Here are 7 crystals that contain tungsten with their formation energy, density and mean nearest-neighbour distance. These values come from LDA calculations run in VASP 6.6.1. Keep in mind that the mean atomic mass comes from the formula, not from the calculations.

| crystal | structure | mean atomic mass (u) | formation energy (eV/atom) | density (g/cm³) | mean nearest-neighbour distance (Å) |
|---|---|---|---|---|---|
| Ta3Al5W2 | P4/mmm | 104.5 | -0.08 | 11.2 | 2.7521 |
| Ni4W | I4/m | 83.7 | -0.15 | 12.7 | 2.4791 |
| TiW3 | P4/mmm | 149.8 | -0.08 | 16.3 | 2.7051 |
| TaNbW2Mo2 | Aem2 | 138.9 | -0.08 | 14.5 | 2.7004 |
| AlW | Cmme | 105.4 | 0.08 | 11.4 | 2.6564 |
| NbW3O8 | C222 | 64.4 | -2.40 | 10.0 | 1.9690 |
| CsRbW4O12 | F-43m | 63.7 | -2.50 | 7.0 | 2.0645 |

As a rough rule, crystals with a higher mean atomic mass here also tend to have a higher density, though not in every case. Compare Ta3Al5W2 with Ni4W. Although Ta3Al5W2 has the higher mean atomic mass, 104.5 u against 83.7 u, its density of 11.2 g/cm³ is lower than that of Ni4W, 12.7 g/cm³. Compared with Ni4W, the crystal Ta3Al5W2 has heavier atoms but also more volume per atom, 15.567 Å³ against 10.972 Å³. Since density is mean atomic mass over volume per atom, the larger volume makes Ta3Al5W2 the less dense one. The highest density in the table belongs to TiW3 (16.3 g/cm³). The lowest belongs to CsRbW4O12 (7.0 g/cm³).